This page collects calculated density, band gap and volume per atom for 10 crystals that contain magnesium. The calculations used AM05 as implemented in ABINIT.

| crystal | density (g/cm³) | band gap (eV) | volume per atom (Å³) |
|---|---|---|---|
| MgZn (CsCl type) | 4.29 | 0.000 | 17.361 |
| MgSe (rock salt) | 4.21 | 1.788 | 20.361 |
| MgH2 (rutile) | 1.43 | 3.512 | 10.183 |
| Mg2SeS (P4/mmm) | 3.50 | 2.142 | 18.952 |
| MgTe (zinc blende) | 3.73 | 2.412 | 33.839 |
| MgZnO2 (P-4m2) | 4.26 | 2.003 | 11.860 |
| Mg2TeSe (P3m1) | 3.53 | 1.808 | 30.012 |
| MgTe (wurtzite) | 3.73 | 2.457 | 33.846 |
| MgS (rock salt) | 2.68 | 2.765 | 17.494 |
| SrMgO2 (P4/mmm) | 4.31 | 1.891 | 13.875 |

The density and the band gap tend to move in opposite directions: where the density is higher, the band gap is usually smaller. An exception appears with MgZnO2, whose density of 4.26 g/cm³ exceeds that of Mg2TeSe (3.53 g/cm³). Its band gap, 2.003 eV, is nevertheless larger than that of Mg2TeSe, 1.808 eV. MgH2 has the largest band gap, at 3.512 eV. MgZn has the smallest, at 0.000 eV. The density hardly separates MgZn (4.29 g/cm³) from MgSe (4.21 g/cm³). The band gap does, at 0.000 eV against 1.788 eV.